Crystals that contain gold and their mean nearest-neighbour distance and density of states near the Fermi level

The following table gives calculated values for the mean nearest-neighbour distance and density of states near the Fermi level of 10 crystals that contain gold. All values come from PBEsol calculations performed in GPAW.

| crystal | structure | mean nearest-neighbour distance (Å) | DOS within 0.2 eV of the Fermi level (states/eV per atom) |
|---|---|---|---|
| CdAuSi | Fmmm | 2.67 | 0.4 |
| La2Al6AgAu | P4mm | 2.67 | 0.3 |
| In2NiAuPd2 | P3m1 | 2.68 | 0.4 |
| V3Au | Cu3Au type | 2.71 | 1.7 |
| In4CuAu3 | P2/m | 2.72 | 0.4 |
| In2Ag3Au | P-6m2 | 2.76 | 0.2 |
| Au3PtSn4 | P2/m | 2.77 | 0.3 |
| CdAu3 | Fm-3m | 2.85 | 0.3 |
| AuRhBi4 | I422 | 2.98 | 0.5 |
| LaAu | CsCl type | 3.22 | 0.9 |

Of all the entries, V3Au shows the highest density of states near the Fermi level (1.7 states/eV per atom) and In2Ag3Au the lowest (0.2 states/eV per atom). Knowing the density of states near the Fermi level of a crystal in the table gives little indication of its mean nearest-neighbour distance.